The table lists the lattice parameter a and formation energy of 6 crystals of space group Pa-3 that contain selenium, as calculated with PET-MAD-S 1.6 in UPET 0.3.1.

```
crystal  a (Å)  formation energy (eV/atom)
HgSe2     6.79                      −0.099
CdSe2     6.67                      −0.469
ZnSe2     6.30                      −0.444
PdSe2     6.26                      −0.289
RuSe2     6.00                      −0.532
OsSe2     5.99                      −0.287
```

- The lattice parameter a is largest for HgSe2 and smallest for OsSe2, with values of 6.79 Å and 5.99 Å respectively.
- No clear relation between the lattice parameter a and the formation energy is seen in this table.
- For RuSe2 and OsSe2, the values of lattice parameter a lie close together (6.00 Å, 5.99 Å), whereas those of formation energy do not (−0.532 eV/atom, −0.287 eV/atom).